## The volume per atom and minimum direct gap of crystals that contain fluorine compared

The volume per atom and minimum direct gap of 14 crystals that contain fluorine were calculated with optB88-vdW in SIESTA, and the results are collected in the following table. The mean atomic mass is fixed by the formula, so it is not among the calculated results.

```
crystal	structure	mean atomic mass (u)	volume per atom (Å³)	minimum direct gap (eV)
MgF2	rutile	20.8	11.180	6.876
MgHgHF3	Cmcm	47.1	13.084	3.533
ScAgF4	R-3m	38.1	13.415	2.618
K2PtF6	P-3m1	43.0	14.334	2.371
LuAgF4	R-3m	59.8	14.638	2.307
SrCaF4	R-3m	33.9	14.870	7.055
SbF5	P6_3/mmc	36.1	14.913	3.348
BiF5	P6_3/mmc	50.7	16.068	1.410
CaClF	P4/nmm	31.5	17.062	5.850
CaMgBiF	P4/nmm	73.1	22.522	1.083
BaClF	P4/nmm	63.9	23.643	5.828
BaBrF	P4/nmm	78.7	25.711	5.226
BaIF	P4/nmm	94.4	29.223	4.246
YTaBr7F	P1	84.8	30.725	1.449
```

As a rule, though not without exceptions, a higher mean atomic mass goes together with a larger volume per atom in this table. One exception is MgHgHF3 compared with CaClF. Its mean atomic mass of 47.1 u exceeds the 31.5 u of CaClF, while its volume per atom of 13.084 Å³ is smaller than the 17.062 Å³ of CaClF.